Here we turn to 15 crystals that contain nitrogen, whose elastic constant C11, Poisson's ratio and volume per atom were calculated with PET-MAD-S 1.6. All calculations were made in UPET 0.3.1, and the table below sets out the results.

| crystal | C11 (GPa) | Poisson's ratio | volume per atom (Å³) |
|---|---|---|---|
| Ta2Nb5VN8 (P3m1) | 254.85 | 0.4169 | 12.7 |
| Si3Pb3N8 (R3) | 200.25 | 0.3557 | 13.0 |
| W2MoN3 (P-6m2) | 503.53 | 0.3324 | 10.1 |
| YScGaN3 (P3m1) | 345.30 | 0.3054 | 11.7 |
| Hf2MoCN2 (P3m1) | 394.64 | 0.2798 | 11.4 |
| Nb4AlSiN2 (P-6m2) | 302.06 | 0.2777 | 13.7 |
| Hf3Si3N8 (R3) | 239.01 | 0.2761 | 11.6 |
| SrLiN (P4_2/mmc) | 115.08 | 0.2642 | 18.0 |
| LaN (rock salt) | 252.95 | 0.2637 | 17.9 |
| Ta2NbN3 (P-62c) | 475.48 | 0.2412 | 11.5 |
| Zr5CN4 (R-3m) | 395.82 | 0.2275 | 12.4 |
| ZrHfMo2N4 (P-6m2) | 427.99 | 0.2232 | 11.0 |
| Hf2TiC2N (P3m1) | 463.02 | 0.2030 | 11.5 |
| AlB4N5 (R3m) | 673.78 | 0.1925 | 6.8 |
| Al4GaN5 (R-3m) | 555.68 | 0.1903 | 8.5 |

The elastic constant C11 tends to run against the volume per atom. Crystals whose volume per atom is larger mostly show a lower elastic constant C11, though not in every case. Nb4AlSiN2 is an exception: its volume per atom is larger than that of Hf3Si3N8 (13.7 Å³ against 11.6 Å³), yet its elastic constant C11 is higher, 302.06 GPa against 239.01 GPa. Hf3Si3N8 and Ta2NbN3 have nearly the same volume per atom, 11.6 Å³ and 11.5 Å³, but clearly different elastic constant C11: 239.01 GPa for Hf3Si3N8 and 475.48 GPa for Ta2NbN3.